The table below lists the maximum atomic spin moment and band gap of 9 crystals that contain oxygen, calculated with HSE06 in VASP 6.6.1. The crystal structures had been relaxed with r2SCAN before these calculations.

<table>
<tr><th>crystal</th><th>max. spin moment of an atom (μB)</th><th>band gap (eV)</th></tr>
<tr><td>MnSeO3 (Pnma)</td><td>4.6</td><td>4.19</td></tr>
<tr><td>KMgNiIO6 (P312)</td><td>1.7</td><td>4.02</td></tr>
<tr><td>Co2As2O7 (C2/m)</td><td>2.8</td><td>3.24</td></tr>
<tr><td>Sr3Mn2O8 (R-3m)</td><td>1.8</td><td>3.22</td></tr>
<tr><td>Sr2NiSO6 (I4/m)</td><td>1.8</td><td>2.76</td></tr>
<tr><td>NiAsO4 (I4_1md)</td><td>1.1</td><td>1.18</td></tr>
<tr><td>BaSrRu2O6 (Imm2)</td><td>1.4</td><td>0.00</td></tr>
<tr><td>SrRuO3 (I4/mcm)</td><td>1.4</td><td>0.00</td></tr>
<tr><td>BaMo2O6 (P-31m)</td><td>1.0</td><td>0.00</td></tr>
</table>

At the top of the maximum atomic spin moment range sits MnSeO3 with 4.6 μB. At the bottom is BaMo2O6 with 1.0 μB. As a general tendency, a larger band gap goes with a larger maximum atomic spin moment in this table. Compare KMgNiIO6 with Sr3Mn2O8. The band gap of KMgNiIO6 is larger (4.02 eV against 3.22 eV), yet its maximum atomic spin moment (1.7 μB) is smaller than that of Sr3Mn2O8 (1.8 μB).